### Crystals of three elements: mean nearest-neighbour distance and formation energy

Here we collect calculated values of the mean nearest-neighbour distance and formation energy for 13 crystals of three elements. Every value comes from PBEsol calculations run in VASP.

| crystal | mean nearest-neighbour distance (Å) | formation energy (eV/atom) |
|---|---|---|
| Al3GaSb4 (R3m) | 2.662 | -0.111 |
| TiV4Mo (F-43m) | 2.600 | -0.010 |
| Zn3Te2S (Cmc2_1) | 2.430 | -0.511 |
| YNi2P2 (I4/mmm) | 2.386 | -1.127 |
| OsAsP (P2_12_12) | 2.367 | -0.383 |
| Cu3AsP (Pmm2) | 2.299 | 0.074 |
| Zr2TiN3 (Immm) | 2.198 | -1.912 |
| Y2Al5N7 (R-3m) | 2.121 | -1.318 |
| Ta2NbN3 (P-62c) | 2.075 | -1.368 |
| WMoO4 (P-42_1m) | 1.980 | -2.033 |
| NaTi2O4 (Imm2) | 1.943 | -2.783 |
| LaPbB12 (P4/mmm) | 1.871 | -0.198 |
| Ti3SiO8 (C2/m) | 1.851 | -3.025 |

The formation energy and the mean nearest-neighbour distance tend to rise together: a higher formation energy mostly goes with a larger mean nearest-neighbour distance. The trend does not hold for LaPbB12 and Zr2TiN3. Although the formation energy of LaPbB12 is higher (-0.198 eV/atom against -1.912 eV/atom), its mean nearest-neighbour distance of 1.871 Å is smaller than the 2.198 Å of Zr2TiN3. Cu3AsP also departs from the pattern when set against Zn3Te2S: its formation energy is higher (0.074 eV/atom against -0.511 eV/atom), yet its mean nearest-neighbour distance is smaller (2.299 Å against 2.430 Å). Of the crystals listed, Cu3AsP has the highest formation energy (0.074 eV/atom) and Ti3SiO8 the lowest (-3.025 eV/atom).